## Computed mean nearest-neighbour distance and band gap for a set of crystals that contain oxygen

The table lists the mean nearest-neighbour distance and band gap of 6 crystals that contain oxygen, calculated with HSE06 in the unnamed plane-wave code. The mean atomic mass given for each crystal follows from its formula alone.

| crystal | structure | mean nearest-neighbour distance (Å) | band gap (eV) | mean atomic mass (u) |
|---|---|---|---|---|
| VPbO2 | R-3m | 2.147 | 0.00 | 72.5 |
| AlAgO2 | P6_3/mmc | 1.966 | 2.88 | 41.7 |
| ZrO2 | fluorite | 2.195 | 5.02 | 41.1 |
| SrO2 | I4/mmm | 1.846 | 4.59 | 39.9 |
| NiCuO2 | Pmmm | 1.881 | 0.00 | 38.6 |
| TiO | P-62m | 1.995 | 0.00 | 31.9 |

The band gap shows no obvious dependence on the mean atomic mass across the table.